Worked example: minimum direct gaps of crystals that contain germanium

For this exercise, 6 crystals that contain germanium were calculated with PBEsol in SIESTA, and the table gives their minimum direct gaps. The mean atomic mass in the table is simply derived from the formula of each crystal. The calculations say nothing about whether each of these crystals can be made. Some of them exist only on paper so far.

| crystal | structure | mean atomic mass (u) | minimum direct gap (eV) |
|---|---|---|---|
| Ge2SnTe2Se | Cm | 99.7 | 0.3 |
| GePbC2 | P3m1 | 76.0 | 0.3 |
| Cd2GeSnO6 | R3 | 51.2 | 0.6 |
| Zr3Ge3N8 | R-3m | 43.1 | 1.4 |
| MgAl4GeN6 | Cm | 24.1 | 3.2 |
| Li4Mg2SiGeO8 | Pm | 19.1 | 4.2 |

Crystals with a higher mean atomic mass mostly have a smaller minimum direct gap.